Computed change in volume per atom, density of states near the Fermi level and distance to the site's neighbours, zinc-doped crystals

Calculated change in volume per atom, density of states near the Fermi level and distance to the site's neighbours for 9 zinc-doped crystals are tabulated here. Method: PBEsol, program: unnamed code.

| crystal | crystal structure | defect | change in volume (%) | DOS within 0.4 eV of the Fermi level (states/eV per atom) | mean distance to neighbours (Å) |
|---|---|---|---|---|---|
| Ni3Cu3Sn2 | Pmm2 | Zn-doped, cell of 32 atoms | 0.673 | 0.53 | 2.67 |
| LaCuO3 | R-3c | Zn-doped, cell of 40 atoms | 0.607 | 0.26 | 2.01 |
| Ni2SiGe | P2_1/m | Zn-doped, cell of 32 atoms | 0.385 | 0.28 | 2.44 |
| CuPt7 | Fm-3m | Zn-doped, cell of 32 atoms | 0.275 | 1.09 | 2.75 |
| WN | WC type | Zn-doped, cell of 36 atoms | -0.135 | 0.46 | 2.24 |
| Al5NiCu2Ag2 | Cm | Zn-doped, cell of 30 atoms | -0.308 | 0.26 | 2.59 |
| Sc5InSbN5 | P3m1 | Zn-doped, cell of 36 atoms | -0.343 | 0.17 | 2.07 |
| Sc9Al3O2 | P-3m1 | Zn-doped, cell of 28 atoms | -0.418 | 0.82 | 3.07 |
| In2CuO4 | spinel | Zn-doped, cell of 28 atoms | -2.448 | 0.55 | 2.12 |

Zn-doped CuPt7 has the highest density of states near the Fermi level (1.09 states/eV per atom), Zn-doped Sc5InSbN5 the lowest (0.17 states/eV per atom). The density of states near the Fermi level and the distance to the site's neighbours tend to rise together, with some exceptions. Not every pair follows this. For Zn-doped In2CuO4 the density of states near the Fermi level is 0.55 states/eV per atom, for Zn-doped Al5NiCu2Ag2 it is 0.26 states/eV per atom, yet the distance to the site's neighbours of Zn-doped In2CuO4, at 2.12 Å, is smaller than the 2.59 Å of Zn-doped Al5NiCu2Ag2.